Each row is one of 16 crystals that contain oxygen, with its elastic constant C13, elastic constant C33 and Poisson's ratio as calculated with SevenNet-0 in SevenNet 0.13.0.

| crystal | structure | C13 (GPa) | C33 (GPa) | Poisson's ratio |
|---|---|---|---|---|
| VIrO3 | R3c | 186 | 247.4 | 0.402 |
| La2LuY3O9 | P3m1 | 91 | 153.9 | 0.405 |
| SrMoSnO6 | P312 | 51 | 76.4 | 0.335 |
| La5YO9 | P3m1 | 79 | 127.7 | 0.400 |
| In2O3 | R-3 | 66 | 144.9 | 0.311 |
| HfTaO4 | P4/mmm | 147 | 458.6 | 0.349 |
| GaInBi2O6 | R3 | 47 | 121.5 | 0.326 |
| Ga2O3 | R-3c | 124 | 311.9 | 0.332 |
| SrLi2MgP2O8 | P-3 | 50 | 135.5 | 0.269 |
| SrCaCr2O4 | I4/mmm | 27 | 124.8 | 0.269 |
| RbZn2BBr2O3 | R32 | 15 | 24.0 | 0.323 |
| MgCdO2 | P-4m2 | 93 | 125.5 | 0.366 |
| Sc2O3 | R-3 | 69 | 193.1 | 0.273 |
| Cu5Pb2O6 | P-31m | 83 | 130.3 | 0.447 |
| ZnCdO2 | P3m1 | 86 | 180.0 | 0.390 |
| PbAs2O6 | P-31m | 57 | 124.7 | 0.298 |

Averaging the Poisson's ratio over the 3 crystals that contain strontium gives 0.291. Over the others it gives 0.356. There's a trend here: go to a higher elastic constant C13 and the Poisson's ratio tends to be higher too. One exception is HfTaO4 against Cu5Pb2O6: HfTaO4 has the higher elastic constant C13 (147 GPa against 83 GPa), yet its Poisson's ratio is lower, 0.349 against 0.447.